The table lists volume per atom, Debye temperature and longitudinal speed of sound for 9 crystals that contain tellurium, calculated with PBE+D3(BJ) in CP2K 2026.2. The atomic mass column is taken from the chemical formula alone.

| crystal | mean atomic mass (u) | volume per atom (Å³) | elastic Debye temperature (K) | longitudinal speed of sound (km/s) |
|---|---|---|---|---|
| K2AlInTe4 (I-42m) | 91.30 | 32.356 | 181.95 | 2.980 |
| Cd4TeSeS2 (Pm) | 90.04 | 28.330 | 175.45 | 3.594 |
| LiInTe2 (I-42d) | 94.24 | 32.032 | 167.83 | 3.079 |
| Cd4TeSe3 (P-43m) | 101.77 | 30.454 | 163.74 | 3.385 |
| Cd2TeSe (P-4m2) | 107.85 | 31.971 | 159.89 | 3.300 |
| Cd4TeSe2S (P3m1) | 95.91 | 29.588 | 153.37 | 3.382 |
| Cd4Te3Se (P-43m) | 113.93 | 33.540 | 152.28 | 3.199 |
| CdTe (zinc blende) | 120.00 | 35.168 | 151.46 | 3.163 |
| Tl2Te5 (I4/m) | 149.54 | 34.670 | 141.44 | 2.360 |

The Debye temperature is highest for K2AlInTe4, at 181.95 K, and lowest for Tl2Te5, at 141.44 K. The mean atomic mass and the Debye temperature tend to move in opposite directions: a higher mean atomic mass mostly comes with a lower Debye temperature. Compare K2AlInTe4 and Cd4TeSeS2: the mean atomic mass is higher for K2AlInTe4 (91.30 u, against 90.04 u), but the Debye temperature is higher (181.95 K, against 175.45 K).